Computed distance to the site's neighbours and change in volume per atom across a set of point defects in crystals that contain indium

For each of 7 point defects in crystals that contain indium, the following table gives the distance to the site's neighbours and change in volume per atom as calculated with PBEsol in VASP.

| crystal | crystal structure | defect | mean distance to neighbours (Å) | change in volume (%) |
|---|---|---|---|---|
| Ga4In2As3N3 | Cm | 16.7% S | 2.51 | −0.48 |
| In3As2N | P3m1 | C-doped, cell of 24 atoms | 2.28 | −0.39 |
| GaInSb2 | P-4m2 | Si-doped, cell of 32 atoms | 2.65 | 0.49 |
| InAlSb2 | P-4m2 | Si-doped, −2.25% biaxial strain in the (001) plane, cell of 32 atoms | 2.62 | 0.75 |
| In5SbAs4 | Cm | 6.67% Pb | 2.79 | 1.52 |
| GaInAsP | P-4m2 | Pb-doped, +1.5% biaxial strain in the (001) plane, cell of 32 atoms | 2.71 | 1.75 |
| GaIn3As4 | R3m | Pb-doped, cell of 32 atoms | 2.77 | 2.50 |

There is a general tendency for the distance to the site's neighbours to be larger where the change in volume per atom is larger. This does not hold for C-doped In3As2N compared with Ga4In2As3N3 with 16.7% S. With a larger change in volume per atom, −0.39 % versus −0.48 %, C-doped In3As2N nonetheless has a smaller distance to the site's neighbours, 2.28 Å versus 2.51 Å. The smallest distance to the site's neighbours is found for C-doped In3As2N (2.28 Å), the largest distance to the site's neighbours for In5SbAs4 with 6.67% Pb (2.79 Å).